Calculated mean nearest-neighbour distance and formation energy for crystals that contain zirconium

Calculated here with PBEsol in the unnamed code: mean nearest-neighbour distance and formation energy of 7 crystals that contain zirconium, one row per crystal. The mean atomic mass is not a calculated result but follows directly from the formula.

```
crystal    structure  mean nearest-neighbour distance (Å)  formation energy (eV/atom)  mean atomic mass (u)
CaZrC4           P-1                                 1.66                     -0.0186                    30
Sr2ZrHfO6     P4/mbm                                 2.18                     -3.3931                    54
Zr3N          P6_322                                 2.25                     -1.0293                    72
ZrHf3N4       P4/mmm                                 2.25                     -1.8914                    85
ZrNiSi2       Pmn2_1                                 2.44                     -0.7330                    52
ZrWSiGe         Pmm2                                 2.57                     -0.2352                    94
Zr4Sb4C       I4/mmm                                 2.64                      0.0321                    96
```

Looking down the mean nearest-neighbour distance column, the values run from 1.66 Å for CaZrC4 to 2.64 Å for Zr4Sb4C. Sorting by mean atomic mass roughly sorts by mean nearest-neighbour distance as well, with a higher mean atomic mass usually meaning a larger mean nearest-neighbour distance. Not every pair follows the tendency. The mean atomic mass of Zr3N is higher than that of ZrNiSi2 (72 u versus 52 u), while its mean nearest-neighbour distance of 2.25 Å is smaller than the 2.44 Å of ZrNiSi2.